Here 7 films that contain chlorine are listed with electron affinity and mean nearest-neighbour distance. These values were calculated in VASP with r2SCAN.

| crystal | crystal structure | film | electron affinity (eV) | mean nearest-neighbour distance (Å) |
|---|---|---|---|---|
| RbK2Cl3(010) | Immm | 6.4 Å | 0.78 | 3.146 |
| Cs3BrCl2(11-20) | P-3m1 | 9.9 Å | 0.88 | 3.420 |
| BaCl2(111) | fluorite | 8.4 Å | 1.30 | 3.149 |
| Na3BrCl2(110) | I4/mmm | 5.7 Å | 1.36 | 2.776 |
| PbClF(11-20) | P6_3/mmc | 4.3 Å | 2.66 | 2.448 |
| Mg2PCl(11-20) | P-6m2 | 11.2 Å | 3.04 | 2.535 |
| Cu2AsCl(11-20) | P3m1 | 5.0 Å | 4.71 | 2.307 |

The electron affinity is largest for Cu2AsCl(11-20) (4.71 eV). It is smallest for RbK2Cl3(010) (0.78 eV). In most pairs of crystals, the one with the larger mean nearest-neighbour distance has the smaller electron affinity. One exception is Cs3BrCl2(11-20). Its mean nearest-neighbour distance of 3.420 Å exceeds the 3.146 Å of RbK2Cl3(010). Its electron affinity, 0.88 eV, is nevertheless larger than the 0.78 eV of RbK2Cl3(010).